The table below lists the Young's modulus, volume per atom and effective electron mass of 16 crystals that contain selenium, all calculated with PBE+D3(BJ) in the unnamed code.

| crystal | structure | Young's modulus (GPa) | volume per atom (Å³) | electron mass (mₑ) |
|---|---|---|---|---|
| W2Mo2TeSe6S | P3m1 | 103 | 19.986 | 0.70 |
| W2Mo2TeSe7 | P3m1 | 102 | 20.302 | 0.68 |
| Hf3SeS5 | P3m1 | 67 | 22.081 | 0.55 |
| HfSn3Se2S6 | C2/m | 53 | 23.247 | 0.48 |
| Al3GaTe2Se2 | P3m1 | 43 | 27.360 | 0.47 |
| ZrSnSe2S2 | P3m1 | 54 | 23.782 | 0.43 |
| W2TeSe3 | P-6m2 | 105 | 20.888 | 0.42 |
| GeSn2Se3S3 | P31m | 53 | 23.105 | 0.32 |
| Al2SeS2 | P-3m1 | 52 | 21.993 | 0.24 |
| GaInSe2 | C2/m | 47 | 24.523 | 0.19 |
| Ga4TeSeS2 | P3m1 | 49 | 24.210 | 0.14 |
| GaIn3SeS3 | Pm | 42 | 25.777 | 0.14 |
| ZnCd3Se4 | I-42m | 40 | 23.440 | 0.14 |
| GaInSe3 | R3m | 45 | 25.415 | 0.09 |
| In8TeSe6S | R3m | 37 | 29.744 | 0.08 |
| InSe | R3m | 38 | 29.294 | 0.06 |

There is a general tendency for the effective electron mass to be larger in crystals whose Young's modulus is higher, even if not every pair follows it. One exception is Al2SeS2 compared with Al3GaTe2Se2. Its Young's modulus of 52 GPa exceeds the 43 GPa of Al3GaTe2Se2, while its effective electron mass of 0.24 mₑ is smaller than the 0.47 mₑ of Al3GaTe2Se2. Averaging the effective electron mass over the 3 crystals that contain tungsten gives 0.60 mₑ, compared with 0.26 mₑ for the rest. Whether every crystal in the list can be made is not something these calculations reveal, and some of them exist only on paper.